The table lists the calculated ionisation energy, electron affinity and minimum direct gap of 14 films with (010) faces. All values were obtained with PBE in CP2K. Structural relaxation was done in advance, with PBEsol.

| crystal | crystal structure | film | ionisation energy (eV) | electron affinity (eV) | minimum direct gap (eV) |
|---|---|---|---|---|---|
| HfTiO4(010) | Pc | 4.7 Å | 7.8 | 4.0 | 3.86 |
| ZrHfO4(010) | Pmmn | 7.1 Å | 6.0 | 2.4 | 3.64 |
| KHS(010) | P2_1/m | 4.9 Å | 5.0 | 1.8 | 3.18 |
| TaAlO4(010) | C2/c | 15.0 Å | 7.0 | 3.9 | 3.15 |
| TiO2(010) | Pbcn | 5.5 Å | 7.3 | 4.6 | 2.79 |
| TaVCdO6(010) | Cm | 3.7 Å | 7.5 | 4.8 | 2.70 |
| Nb2O5(010) | Pmmn | 12.9 Å | 5.9 | 4.7 | 2.22 |
| Al3As2P(010) | Cc | 11.9 Å | 5.5 | 4.5 | 1.42 |
| Si3Ge(010) | Pmn2_1 | 7.8 Å, H-capped | 4.8 | 3.5 | 1.25 |
| GeSnN2(010) | Ima2 | 3.8 Å | 4.9 | 4.0 | 1.18 |
| AlGa2As3(010) | Imm2 | 6.0 Å | 5.2 | 4.9 | 0.76 |
| ZnSb(010) | Pbca | 11.5 Å | 4.3 | 4.0 | 0.73 |
| GeSnTeSe(010) | Cm | 6.3 Å | 4.6 | 4.1 | 0.70 |
| Si3Sn(010) | Fmm2 | 14.4 Å, H-capped | 4.4 | 3.8 | 0.69 |

In the table, the minimum direct gap of HfTiO4(010) (3.86 eV) is the largest, and that of Si3Sn(010) (0.69 eV) the smallest. As a tendency, the crystals with the larger minimum direct gaps also have the higher ionisation energies. ZrHfO4(010) and TaVCdO6(010) depart from this tendency. The minimum direct gap of ZrHfO4(010) is larger (3.64 eV against 2.70 eV), but its ionisation energy is lower (6.0 eV against 7.5 eV).